Bulk modulus, shear modulus and minimum direct gap of crystals of space group Imm2

Below are 15 crystals of space group Imm2. For each one the table gives the bulk modulus, shear modulus and minimum direct gap, as calculated with PBEsol in Quantum ESPRESSO 7.5.

```
crystal      bulk modulus (GPa)  shear modulus (GPa)  minimum direct gap (eV)
MgCd4Se4S                 52.85                 15.6                     0.80
Zn2HgSeS2                 67.33                 25.4                     0.51
Al3BiAs2                  60.60                 33.0                     0.58
Al2GaSb2P                 60.95                 34.1                     0.51
Al3In2As4P                67.97                 34.7                     0.98
Ga2In3As2P3               67.83                 35.1                     0.27
Zn2BeSe2S                 74.80                 36.2                     2.01
AlGa2SbAs2                62.59                 36.8                     0.41
Al2GaSbP2                 73.17                 39.8                     0.70
Zn2BeS3                   84.84                 42.5                     2.88
In2BP3                    85.35                 46.6                     0.48
Al2BP3                   103.89                 62.1                     0.96
Ga2BP3                   104.49                 71.4                     1.03
B3Sb2As                  115.33                 97.4                     1.20
SiC                      191.25                130.7                     1.49
```

There is a general tendency for the bulk modulus to be higher in crystals whose shear modulus is higher. Exceptions exist. Take AlGa2SbAs2: its shear modulus, 36.8 GPa, is higher than that of Al3In2As4P, 34.7 GPa. Yet its bulk modulus, 62.59 GPa, is lower than that of Al3In2As4P, 67.97 GPa. A further exception is Al2GaSb2P compared with Zn2HgSeS2. Its shear modulus is higher, 34.1 GPa against 25.4 GPa, but its bulk modulus of 60.95 GPa is lower than the 67.33 GPa of Zn2HgSeS2. In the series Al2BP3 103.89 GPa, Ga2BP3 104.49 GPa, In2BP3 85.35 GPa, only one element changes, moving down its group, but the bulk modulus does not move in one direction all the way. The table spans bulk modulus values from 52.85 GPa for MgCd4Se4S up to 191.25 GPa for SiC.